## Point defects in crystals that contain aluminium compared by distance to the site's neighbours and change in volume per atom

Here you will find 17 point defects in crystals that contain aluminium, each with its distance to the site's neighbours and change in volume per atom as calculated in VASP 6.6.1 at the PBEsol level.

```
crystal      crystal structure                                        defect  mean distance to neighbours (Å)  change in volume (%)
AlN                  rock salt                    In-doped, cell of 54 atoms                           2.1496                   2.2
Sc3Al2N5                I4/mmm                                         10% O                           2.1830                  -0.1
AlIn2P3                  I-4m2                    Ru-doped, cell of 30 atoms                           2.2642                  -2.2
Al4SbAs3                 P-43m                    Si-doped, cell of 32 atoms                           2.4426                   0.0
Al3Ni                    P-6m2                                      11.1% Cu                           2.4996                   0.5
Al2SbP                    P3m1                     S-doped, cell of 36 atoms                           2.5063                   0.3
Al3Ni5                    Cmmm  5% Cu, −2% biaxial strain in the (001) plane                           2.5617                   0.4
Al2In2Sb3P                 R3m                    Ge-doped, cell of 32 atoms                           2.5703                   0.1
Al5Rh4Ir                  P4/m                    Ga-doped, cell of 30 atoms                           2.5792                   0.1
Al3GaSb3As                 R3m                                      8.33% Sn                           2.6212                   0.0
Al2NiCu                 P4/mmm                                        25% Au                           2.6482                   3.2
Al3Pd4Ge                    R3                    Sn-doped, cell of 32 atoms                           2.6874                   1.4
Al2In2Sb3As               Pmm2                    Cd-doped, cell of 32 atoms                           2.7099                  -0.4
ZnAl2                     Immm                    Ge-doped, cell of 27 atoms                           2.8344                   0.3
Al2GaInSb4                  Cm                    Pb-doped, cell of 32 atoms                           2.9292                   1.2
Zr3Hf2Al                   R32                    Sc-doped, cell of 24 atoms                           3.1427                   0.2
Sr2Al7In                  C222                                        25% Ba                           3.5326                   1.0
```

Knowing the distance to the site's neighbours of a crystal in this table tells you little about its change in volume per atom.